**Calculated ionisation energy and minimum direct gap of films with (010) faces**

For each of 15 films with (010) faces, the ionisation energy and minimum direct gap were calculated using HSE06 as implemented in VASP 6.6.1, and the results are collected in the following table. The crystal structures had previously been relaxed with r2SCAN.

| crystal | crystal structure | film | ionisation energy (eV) | minimum direct gap (eV) |
|---|---|---|---|---|
| MgGeP2(010) | Pna2_1 | 12.2 Å | 5.957 | 2.420 |
| GaIn3Sb2As2(010) | Cm | 8.8 Å | 5.113 | 1.375 |
| TaVO5(010) | P2_1/m | 9.3 Å | 7.393 | 2.642 |
| PbO2(010) | Pbcn | 14.8 Å | 8.419 | 1.122 |
| ScAlN2(010) | Pna2_1 | 6.8 Å | 5.287 | 3.541 |
| V2CdO6(010) | C2/m | 7.2 Å | 8.543 | 4.360 |
| TiO2(010) | Pbcn | 8.4 Å | 8.143 | 4.134 |
| SiSn(010) | Imm2 | 11.1 Å, H-capped | 4.956 | 1.366 |
| Na3In2CoO6(010) | C2/m | 14.1 Å | 5.629 | 2.959 |
| CuAgS(010) | Cmcm | 6.7 Å | 5.645 | 2.328 |
| ScOF(010) | P2_1/c | 5.1 Å | 4.707 | 3.529 |
| Zn5Te4Se(010) | Cm | 6.4 Å | 5.829 | 2.743 |
| ZnCdO2(010) | Cm | 8.5 Å | 6.731 | 2.146 |
| OsP2(010) | Pnnm | 14.7 Å | 5.913 | 1.322 |
| Pb4Te2SeS(010) | C2/m | 4.4 Å | 5.153 | 2.080 |

The data do not reveal any clear connection between the ionisation energy and the minimum direct gap.